# Calculated minimum direct gaps for crystals of four elements

I calculated the minimum direct gaps of 10 crystals of four elements with PBE, using FLEUR, and the table lists the results. Of the quantities listed, only the mean atomic mass is not a calculated value, because it is given by the formula.

```
crystal      structure  minimum direct gap (eV)  mean atomic mass (u)
Sr2Li2Mg2O5      P-3m1                      3.6                 28.88
YAl2GaN4          P3m1                      2.4                 33.58
NaAgBrCl           R3m                      2.3                 61.55
KLaTi2O6        P4/mmm                      2.0                 36.97
YAlInN3           P3m1                      1.9                 45.45
AlGaInP3            Cm                      1.5                 50.74
KAg2SbS4         I-42m                      1.1                 63.10
Zr2Co2SbP          R3m                      1.1                 75.51
Cs2SnPbI6       P4/mmm                      0.9                135.31
Pb4Te2SeS         P2/m                      0.6                149.38
```

- A larger minimum direct gap mostly goes with a lower mean atomic mass in this table.
- NaAgBrCl has a larger minimum direct gap than YAlInN3 (2.3 eV against 1.9 eV), yet its mean atomic mass is higher: 61.55 u against 45.45 u.
- I find the largest minimum direct gap for Sr2Li2Mg2O5 and the smallest for Pb4Te2SeS, at 3.6 eV and 0.6 eV respectively.